For 18 sheets that contain tellurium, we calculated the mean nearest-neighbour distance, layer spacing and minimum direct gap with PBE+D3(BJ), using the unnamed code, and the results are collected in the table below.

```
crystal                        form  mean nearest-neighbour distance (Å)  layer spacing (Å)  minimum direct gap (eV)
BiSbTe3                    2 layers                                 3.06            10.0967                    0.498
ScSbTe3                    3 layers                                 2.91            10.0728                    0.682
Sb4Te3Se3                  3 layers                                 2.88             9.7284                    0.235
Sb4Te3S3                   2 layers                                 2.77             9.7250                    0.333
Bi2TeSe2                   2 layers                                 2.94             9.6918                    0.728
InTe        turned 180°, Te over Te                                 2.82             9.6142                    1.243
Bi2TeSeS                   2 layers                                 2.90             9.5681                    0.773
Sb4Te2SeS3                 3 layers                                 2.78             9.4981                    0.209
GaInTe2                    2 layers                                 2.70             8.5970                    0.956
In2TeSe                    3 layers                                 2.75             8.4810                    0.598
In4TeSeS2                  2 layers                                 2.60             8.4226                    1.151
AlGaTe2                    2 layers                                 2.58             8.4217                    1.808
GaInTeS         parallel, S over Ga                                 2.60             8.1365                    1.016
Ga6TeSe3S2                 2 layers                                 2.44             7.9716                    1.495
GaTeCl                     3 layers                                 2.35             7.1753                    2.223
As2Te3                     3 layers                                 2.74             7.0243                    0.551
WMoTe4                     2 layers                                 2.74             6.8229                    1.042
Mo3TeSeS4                  3 layers                                 2.44             6.3539                    0.745
```

The values of the mean nearest-neighbour distance span from 2.35 Å, found for GaTeCl, to 3.06 Å, found for BiSbTe3. As a rule, though not without exceptions, a larger mean nearest-neighbour distance goes along with a larger layer spacing in this set. Compare WMoTe4 with AlGaTe2. The mean nearest-neighbour distance is larger for WMoTe4 (2.74 Å against 2.58 Å), but the layer spacing of WMoTe4 is smaller (6.8229 Å against 8.4217 Å).